A table of refractive index, band gap and maximum zone-centre phonon frequency without LO shift for crystals that contain chlorine

In this example, VASP 6.6.1 and PBE were used to calculate the refractive index, band gap and maximum zone-centre phonon frequency without LO shift for 7 crystals that contain chlorine, and the results are collected in the table below. The mean atomic mass in the table is not a calculated result. It follows directly from the chemical formula.

```
crystal	structure	mean atomic mass (u)	long-wavelength refractive index	band gap (eV)	max. phonon at Γ, no LO shift (cm⁻¹)
CaHCl	P4/nmm	25.51	1.872	3.909	1049.7
BaHCl	P4/nmm	57.93	1.890	3.489	862.2
Al2PCl	Pmn2_1	30.10	2.635	0.599	564.4
Li2ClF	P4/mmm	17.08	1.593	6.619	476.4
ZnGeCl6	R-3	43.84	2.176	1.431	291.2
BiSeCl	Pnma	107.80	2.472	1.573	210.3
K2ClF	P4/mmm	33.16	1.452	4.956	205.3
```

Among these crystals, Li2ClF has the largest band gap (6.619 eV). The smallest value, 0.599 eV, is found for Al2PCl. As a general pattern, the band gap tends to be smaller where the refractive index is higher. Some crystals may not follow it. Exceptions do occur, such as Li2ClF compared with K2ClF. With 1.593 against 1.452, Li2ClF has the higher refractive index, but its band gap (6.619 eV) is larger than that of K2ClF (4.956 eV).